This entry holds the surface energy, density of states near the Fermi level and mean nearest-neighbour distance of 15 films that contain copper, as calculated with PBEsol in Quantum ESPRESSO.

```
crystal,crystal structure,film,surface energy (J/m²),DOS within 0.2 eV of the Fermi level (states/eV per atom),mean nearest-neighbour distance (Å)
Cu2AuSn(001),Cmcm,8.8 Å,1.0,0.3,2.675
CuAu2Pt3(100),C2/m,17.0 Å,1.9,0.6,2.668
CuAuSn2(001),Pnnm,6.4 Å,0.9,0.7,2.658
TiCu(001),P4/nmm,17.5 Å,2.7,0.9,2.557
Al2Cu3(001),C2/m,12.7 Å,1.7,0.3,2.482
Cu3Pt(010),C2/m,5.4 Å,2.1,0.4,2.482
AlCu(10-10),R-3m,6.3 Å,1.1,0.3,2.477
Al2Cu(110),antifluorite,8.1 Å,1.5,0.5,2.476
NiCu(110),P4/mmm,5.3 Å,2.3,1.2,2.432
CoCu(001),Pmmn,10.0 Å,2.2,1.0,2.413
Ni3Cu2(110),I4/mmm,7.0 Å,2.4,1.4,2.409
NbCu(11-20),NiAs type,8.0 Å,1.1,0.8,2.391
CoNiCu(11-20),P3m1,4.9 Å,2.5,1.1,2.365
ZrCu2P2(0001),P-3m1,12.2 Å,0.8,0.2,2.318
Ca2CuCl2O2(100),I4/mmm,5.7 Å,0.9,0.3,2.281
```

The highest density of states near the Fermi level in the table belongs to Ni3Cu2(110) (1.4 states/eV per atom), the lowest to ZrCu2P2(0001) (0.2 states/eV per atom). On the whole, the surface energy rises with the density of states near the Fermi level: where the density of states near the Fermi level is higher, the surface energy is mostly higher too. For CuAuSn2(001) and Al2Cu3(001) the order is different: CuAuSn2(001) has the higher density of states near the Fermi level (0.7 states/eV per atom versus 0.3 states/eV per atom), while its surface energy (0.9 J/m²) is lower than that of Al2Cu3(001) (1.7 J/m²). Among the 3 crystals that contain nickel, the mean density of states near the Fermi level is 1.2 states/eV per atom, compared with 0.5 states/eV per atom for the remaining ones.